Listed here are 10 crystals that contain aluminium with their formation energy, volume per atom and density. The values come from calculations with MACE-MPA-0, run in MACE 0.3.16.

| crystal | structure | formation energy (eV/atom) | volume per atom (Å³) | density (g/cm³) |
|---|---|---|---|---|
| ScAlN2 | Imma | -1.502 | 10.105 | 4.11 |
| Lu2AlGa2N5 | I4mm | -0.927 | 11.265 | 8.64 |
| NbAlO4 | C2/m | -2.950 | 12.309 | 4.13 |
| Ti6AlSiC4 | P-6m2 | -0.845 | 12.352 | 4.37 |
| AlGaIn2N4 | I-4 | -0.456 | 13.298 | 5.97 |
| AlCu5Au2 | I4/mmm | -0.103 | 13.824 | 11.09 |
| TiAl2 | fluorite | 0.229 | 19.206 | 2.93 |
| Al3BAs4 | Amm2 | -0.206 | 21.149 | 3.84 |
| Al6Sb2P3N | P3m1 | -0.357 | 21.564 | 3.29 |
| AlGaIn2P4 | R3m | -0.348 | 23.711 | 3.94 |

AlGaIn2P4 shows the largest volume per atom in the table (23.711 Å³), while ScAlN2 shows the smallest (10.105 Å³). In most cases, a crystal whose volume per atom is larger also has a higher formation energy. Al6Sb2P3N runs against this tendency: its volume per atom of 21.564 Å³ is larger than that of AlCu5Au2 (13.824 Å³), yet its formation energy, -0.357 eV/atom, is lower than the -0.103 eV/atom of AlCu5Au2. Similar volume per atom does not imply similar formation energy: NbAlO4 (12.309 Å³, -2.950 eV/atom) and Ti6AlSiC4 (12.352 Å³, -0.845 eV/atom) show this.